Each of the 14 crystals of three elements in the table was calculated with PET-OMAD-S in UPET 0.3.1, and the columns give the resulting transverse speed of sound, elastic constant C11, density and volume per atom.

```
crystal          structure  transverse speed of sound (km/s)  C11 (GPa)  density (g/cm³)  volume per atom (Å³)
Cu2HgI4              P-42m                               1.2         30             6.15                32.219
MgZnTe2                R3m                               1.8         64             4.68                30.597
AlInTe3                R-3                               1.4         78             5.99                29.086
Mg5TeSe4             I-4m2                               1.9         65             3.41                27.477
Ga2SbAs               P3m1                               2.3         92             5.46                25.562
LiBiSe2               R-3m                               1.8         75             6.65                23.345
LiGaSe2              I-42d                               2.0         52             4.23                23.007
NbCu3S4              I-42m                               1.9        107             4.73                18.071
YCu2Sn             Heusler                               2.0        126             7.95                17.470
TaAlRu2             P4/mmm                               3.3        407            11.87                14.341
NbPbO3    cubic perovskite                               2.6        334             8.74                13.233
HfNbC2            I4_1/amd                               3.8        563            10.60                11.565
YCo2B2              I4/mmm                               4.0        324             6.63                11.443
Nb3Ru2N5              R-3m                               3.6        503             9.07                10.089
```

The highest elastic constant C11 in the table belongs to HfNbC2 (563 GPa), the lowest to Cu2HgI4 (30 GPa). Crystals with a higher elastic constant C11 mostly have a smaller volume per atom, though not without exception.

Against this tendency, AlInTe3 combines a higher elastic constant C11 than LiGaSe2 (78 GPa against 52 GPa) with a volume per atom that is larger (29.086 Å³ against 23.007 Å³). For the 4 crystals that contain niobium, the mean elastic constant C11 comes to 377 GPa. The remaining crystals average 131 GPa.